Using the unnamed code with PBEsol, we calculated the phonon-limited resistivity at 300 K, product of resistivity and mean free path and bulk modulus of 9 crystals of three elements. The table summarizes the values.

\begin{tabular}{lrrr}
\hline
crystal & resistivity from phonons at 300 K (μΩ cm) & resistivity × mean free path (×10⁻¹⁶ Ω m²) & bulk modulus (GPa) \\
\hline
Ca3GeN (Pm-3m) & 69.2 & 18.67 & 60.18 \\
HfMoSi (Fmmm) & 49.0 & 13.68 & 191.11 \\
VMoC (I-4m2) & 43.9 & 11.52 & 231.03 \\
Ga4CuIr (I422) & 29.4 & 10.62 & 129.88 \\
NiAgIr2 (P4/mmm) & 14.1 & 5.28 & 260.46 \\
CaZn3Ga (I4mm) & 12.2 & 9.91 & 64.71 \\
Ag2AuSn (P-3m1) & 8.5 & 8.75 & 100.00 \\
TaW2Mo (Heusler) & 5.0 & 8.49 & 283.93 \\
TaNb2Mo3 (P4/mmm) & 4.5 & 6.59 & 238.42 \\
\hline
\end{tabular}

The product of resistivity and mean free path and the bulk modulus mostly move in opposite directions. A crystal with a larger product of resistivity and mean free path usually has a lower bulk modulus. Comparing HfMoSi with CaZn3Ga shows an exception. The product of resistivity and mean free path of HfMoSi is larger (13.68 ×10⁻¹⁶ Ω m² against 9.91 ×10⁻¹⁶ Ω m²), while its bulk modulus is higher (191.11 GPa against 64.71 GPa). The highest bulk modulus in the table belongs to TaW2Mo (283.93 GPa), and the lowest belongs to Ca3GeN (60.18 GPa).